### Calculation record: density and volume per atom of crystals of space group R-3m

For 17 crystals of space group R-3m, the density and volume per atom were calculated with PBEsol, using the unnamed plane-wave code, and are listed below. The calculations do not determine the mean atomic mass, which the formula gives.

| crystal | density (g/cm³) | volume per atom (Å³) | mean atomic mass (u) |
|---|---|---|---|
| Sc2Al3Ga | 3.8 | 17.5 | 40.1 |
| Ti5Al2C3 | 4.2 | 12.9 | 32.9 |
| Ti2AlN | 4.4 | 13.0 | 34.2 |
| Sr3P2O8 | 4.6 | 12.6 | 34.8 |
| LiYSe2 | 4.7 | 22.2 | 63.4 |
| NaVSe2 | 4.8 | 20.2 | 58.0 |
| VB2 | 4.9 | 8.2 | 24.2 |
| Ti4C3N | 5.1 | 9.7 | 30.2 |
| As | 6.0 | 20.9 | 74.9 |
| SnN3 | 6.1 | 10.9 | 40.2 |
| NaRhO2 | 6.1 | 10.7 | 39.5 |
| Sr3Bi2O8 | 6.2 | 16.7 | 62.2 |
| MgPb6Se7 | 7.9 | 27.2 | 130.0 |
| NbIn | 8.5 | 20.3 | 103.9 |
| Hf4Ti3N7 | 10.8 | 10.5 | 68.3 |
| Ru | 12.6 | 13.4 | 101.1 |
| W3Mo4 | 14.0 | 15.9 | 133.6 |

The mean atomic mass and the volume per atom tend to rise together: where the mean atomic mass is higher, the volume per atom is mostly larger as well. W3Mo4 and LiYSe2 depart from this tendency. The mean atomic mass of W3Mo4 is higher (133.6 u against 63.4 u), but its volume per atom is smaller (15.9 Å³ against 22.2 Å³). The comparison of Hf4Ti3N7 with Sc2Al3Ga gives a further exception. Although the mean atomic mass of Hf4Ti3N7 is higher (68.3 u against 40.1 u), its volume per atom is smaller than that of Sc2Al3Ga (10.5 Å³ against 17.5 Å³).